**Carbon interstitials compared by maximum shift of a host atom and defect formation energy**

This table covers 9 carbon interstitials. Its columns hold the maximum shift of a host atom and defect formation energy, which we obtain from PET-OMAD-S calculations in UPET.

```
crystal  crystal structure                            defect  max. shift of a host atom (Å)  defect formation energy (eV)
Mg3Cd             P6_3/mmc  C interstitial, cell of 25 atoms                           0.11                          1.02
TaNbN                 P3m1  C interstitial, cell of 28 atoms                           0.17                         -0.52
Hf2TiC3             I4/mmm  C interstitial, cell of 31 atoms                           0.37                          2.29
Nb2CN                 Pmmn  C interstitial, cell of 33 atoms                           0.44                          4.26
Li3Ga2                R-3m  C interstitial, cell of 36 atoms                           0.44                          2.64
MoN               P6_3/mmc  C interstitial, cell of 33 atoms                           0.50                          4.21
InN              rock salt  C interstitial, cell of 33 atoms                           0.64                          3.72
SiC                 P6_3mc  C interstitial, cell of 33 atoms                           0.67                          6.65
TaNb3N4               Pmm2  C interstitial, cell of 33 atoms                           0.80                          4.83
```

Of all entries, the C interstitial in TaNb3N4 shows the largest maximum shift of a host atom (0.80 Å), while the C interstitial in Mg3Cd shows the smallest maximum shift of a host atom (0.11 Å). The maximum shift of a host atom and the defect formation energy mostly go up together in this table. The tendency fails for the C interstitial in InN against the C interstitial in Nb2CN: the maximum shift of a host atom of the C interstitial in InN is larger (0.64 Å versus 0.44 Å), and still its defect formation energy is lower (3.72 eV versus 4.26 eV). The defect energies assume neutral defects and atoms exchanged with the pure elements.